The table lists the gap between filled and empty levels and maximum atomic spin moment of 7 point defects in crystals that contain manganese. All values were calculated with BLYP in SIESTA 5.4.2. The structures come from an earlier relaxation with PBEsol.

\begin{tabular}{lrrrr}
\hline
crystal & crystal structure & defect & gap between filled and empty levels (eV) & max. spin moment of an atom (μB) \\
\hline
BaMnO3 & P6\_3/mmc & Ba vacancy (site 2 of 2), cell of 39 atoms & 0.000 & 2.55 \\
MnSnO4 & P2/m & O vacancy (3-fold site), cell of 23 atoms & 0.287 & 2.86 \\
Li2MnF5 & C2/c & Pt-doped, cell of 32 atoms & 0.975 & 3.55 \\
Mn2O3 & Ia-3 & Mn vacancy (site 1 of 2), cell of 39 atoms & 0.184 & 3.67 \\
RbMnSb & P4/nmm & V-doped, −1.5\% biaxial strain in the (001) plane, cell of 24 atoms & 0.000 & 3.77 \\
ZrTiMn2O6 & R3 & O interstitial, cell of 41 atoms & 0.000 & 4.42 \\
MnCr2O4 & I4\_1md & O vacancy (site 2 of 2), cell of 27 atoms & 0.894 & 4.42 \\
\hline
\end{tabular}

There is no clear link between the maximum atomic spin moment and the gap between filled and empty levels here.